Each of the 7 crystals of space group Pm in this table has its Poisson's ratio, mean nearest-neighbour distance and band gap given, calculated with PBE+D3(BJ) in VASP.

```json
[
  {"crystal": "GeSnSe2S2", "Poisson's ratio": 0.255, "mean nearest-neighbour distance (Å)": 2.53, "band gap (eV)": 0.3},
  {"crystal": "ZrPtSe2S2", "Poisson's ratio": 0.254, "mean nearest-neighbour distance (Å)": 2.49, "band gap (eV)": 0.3},
  {"crystal": "ScNbP2I2", "Poisson's ratio": 0.244, "mean nearest-neighbour distance (Å)": 2.58, "band gap (eV)": 0.5},
  {"crystal": "Mo4TeSe7", "Poisson's ratio": 0.200, "mean nearest-neighbour distance (Å)": 2.54, "band gap (eV)": 0.7},
  {"crystal": "HfTiAs2Br2", "Poisson's ratio": 0.223, "mean nearest-neighbour distance (Å)": 2.59, "band gap (eV)": 0.9},
  {"crystal": "NbAlBr2N2", "Poisson's ratio": 0.319, "mean nearest-neighbour distance (Å)": 2.19, "band gap (eV)": 1.0},
  {"crystal": "ZrHfP2Cl2", "Poisson's ratio": 0.229, "mean nearest-neighbour distance (Å)": 2.56, "band gap (eV)": 1.7}
]
```

Crystals with a larger mean nearest-neighbour distance mostly have a lower Poisson's ratio. Compare ScNbP2I2 and Mo4TeSe7. The mean nearest-neighbour distance of ScNbP2I2 is larger, 2.58 Å against 2.54 Å, but its Poisson's ratio is higher: 0.244 against 0.200. The Poisson's ratio ranges from 0.200 for Mo4TeSe7 up to 0.319 for NbAlBr2N2.